The table below gives the mean nearest-neighbour distance and estimated Vickers hardness of 10 crystals that contain aluminium, calculated with PBE in SIESTA.

<table>
<tr><th>crystal</th><th>mean nearest-neighbour distance (Å)</th><th>estimated Vickers hardness (GPa)</th></tr>
<tr><td>InAlSb2 (P-4m2)</td><td>2.760</td><td>3.69</td></tr>
<tr><td>AlGa2Sb3 (I-4m2)</td><td>2.704</td><td>4.40</td></tr>
<tr><td>AlSb (zinc blende)</td><td>2.708</td><td>4.41</td></tr>
<tr><td>AlInSbP (Pmm2)</td><td>2.558</td><td>4.44</td></tr>
<tr><td>AlGa2SbP2 (P3m1)</td><td>2.441</td><td>5.46</td></tr>
<tr><td>GaAlAs2 (P3m1)</td><td>2.498</td><td>5.98</td></tr>
<tr><td>AlAs (zinc blende)</td><td>2.495</td><td>6.05</td></tr>
<tr><td>Al4As3P (I-42m)</td><td>2.439</td><td>6.29</td></tr>
<tr><td>Al2PN (P3m1)</td><td>2.048</td><td>8.46</td></tr>
<tr><td>GaAlN2 (P-4m2)</td><td>1.926</td><td>16.25</td></tr>
</table>

The values of estimated Vickers hardness span the interval between InAlSb2, with 3.69 GPa, and GaAlN2, with 16.25 GPa. There is a general tendency for a larger mean nearest-neighbour distance to be accompanied by a lower estimated Vickers hardness. The tendency does not hold for AlSb and AlGa2Sb3. Here the crystal with the larger mean nearest-neighbour distance, AlSb (2.708 Å against 2.704 Å), has the higher estimated Vickers hardness (4.41 GPa against 4.40 GPa). The mean estimated Vickers hardness is 4.48 GPa for the 5 crystals that contain antimony and 8.61 GPa for the remainder.